Below are densities of states near the Fermi level of 8 crystals that contain oxygen, calculated with r2SCAN using VASP. Before these calculations, all structures had been relaxed with PBE. The mean atomic mass follows directly from each formula and is not a result of the calculations.

\begin{tabular}{lrrr}
\hline
crystal & structure & mean atomic mass (u) & DOS within 0.2 eV of the Fermi level (states/eV per atom) \\
\hline
ZrNbPb2O6 & Pmm2 & 69 & 0.26 \\
CsO2 & I4/mmm & 55 & 2.25 \\
In2CuSnO6 & P-6m2 & 51 & 0.09 \\
TaIrO4 & Cmmm & 73 & 0.18 \\
HgBiO2 & P6\_3/mmc & 110 & 0.56 \\
SrCaHfBiO6 & F-43m & 61 & 0.22 \\
IrO2 & rutile & 75 & 0.50 \\
HfNbO4 & I-4m2 & 56 & 0.71 \\
\hline
\end{tabular}

CsO2 and In2CuSnO6 mark the two ends of the range in density of states near the Fermi level, with 2.25 states/eV per atom and 0.09 states/eV per atom. Across these crystals, knowing the mean atomic mass says little about the density of states near the Fermi level. CsO2 and HfNbO4 match closely in mean atomic mass (55 u, 56 u) and still differ clearly in density of states near the Fermi level (2.25 states/eV per atom, 0.71 states/eV per atom).